Point defects in crystals that contain platinum: density of states near the Fermi level and distance to the site's neighbours

The numbers in this table are calculated, not measured: density of states near the Fermi level and distance to the site's neighbours for 15 point defects in crystals that contain platinum, from rev-vdW-DF2 runs in VASP 6.6.1.

```
crystal     crystal structure                                                                defect  DOS within 0.4 eV of the Fermi level (states/eV per atom)  mean distance to neighbours (Å)
Co2NiPt                  Pmmm                                                                25% Zn                                                       1.22                             2.58
NiPtTe2                   R3m                        25% Fe, +1% biaxial strain in the (0001) plane                                                       0.63                             2.58
PdPtTe2                   R3m                                                              7.14% As                                                       0.49                             2.46
PtTe                     R-3m                                            Bi-doped, cell of 28 atoms                                                       0.47                             2.72
Pt2TeSe3                 P3m1                                                               8.33% I                                                       0.40                             2.74
PtTeSe                  P-3m1                                                                25% Bi                                                       0.38                             2.74
PtSe2               CdI2 type  Nb-doped, +1.5% biaxial strain in the (0001) plane, cell of 27 atoms                                                       0.34                             2.64
Pt5Se7S3                 P3m1                                                              14.3% Br                                                       0.33                             2.75
TiPtTe2Se2                 Pm                                             P-doped, cell of 24 atoms                                                       0.29                             2.45
PdPtS4                   P2/m                                            Sb-doped, cell of 24 atoms                                                       0.28                             2.56
PtSeS                    P3m1                                                                 25% P                                                       0.26                             2.40
Pt3Se5S                  P3m1                                                                 5% Sb                                                       0.25                             2.65
Pt4Se7S                    Pm                                                              14.3% As                                                       0.24                             2.53
ZrPt2Se6                P-3m1                                             P-doped, cell of 36 atoms                                                       0.23                             2.42
ZrPtSe2S2                P3m1                                            Br-doped, cell of 24 atoms                                                       0.21                             2.80
```

Density of states near the Fermi level and distance to the site's neighbours look unrelated in this set, at least as far as we can tell from the table. Among the crystals, 10 contain selenium. Their mean density of states near the Fermi level is 0.29 states/eV per atom, against 0.62 states/eV per atom for the remaining ones.